### Films that contain arsenic: minimum direct gap and ionisation energy

Below are 13 films that contain arsenic, each with its minimum direct gap and ionisation energy as calculated with revTPSS in VASP. Before these calculations, the structures had been relaxed with PBEsol.

```
crystal           crystal structure                    film  minimum direct gap (eV)  ionisation energy (eV)
Al2AsP(11-20)                   R3m                  17.7 Å                     1.44                    5.54
AlGaInAs3(11-20)               P3m1                   4.1 Å                     1.91                    5.35
Ga5As4P(11-20)                  R3m                   4.0 Å                     1.85                    5.29
Ga5As2P3(11-20)                 R3m                   7.8 Å                     1.59                    5.19
Al2InAs2P(100)                I-4m2                  10.1 Å                     1.13                    5.17
GaAs(110)               zinc blende                   6.0 Å                     0.91                    5.01
AsP(11-20)                      R3m                   9.1 Å                     0.23                    4.98
Ga3In2SbAs4(010)                 Cm                   6.3 Å                     0.65                    4.91
Al3SbAs2(010)                  Imm2                  12.4 Å                     1.11                    4.91
In3AsPN(100)                   Imm2                   4.0 Å                     0.45                    4.69
In2SbAs(110)                      –  9 Å, Sb at the surface                     0.77                    4.47
SrCd2As2(0001)                P-3m1                  14.7 Å                     0.41                    4.05
KMgAs(11-20)                 P6_3mc                   4.5 Å                     1.24                    2.97
```

The minimum direct gap ranges from 0.23 eV for AsP(11-20) up to 1.91 eV for AlGaInAs3(11-20). Crystals with a larger minimum direct gap mostly have a higher ionisation energy too. Compare KMgAs(11-20) and AsP(11-20). The minimum direct gap of KMgAs(11-20) is larger, 1.24 eV against 0.23 eV, but its ionisation energy is lower: 2.97 eV against 4.98 eV. Mean minimum direct gap: 1.38 eV for the 5 crystals that contain gallium, 0.85 eV for all others.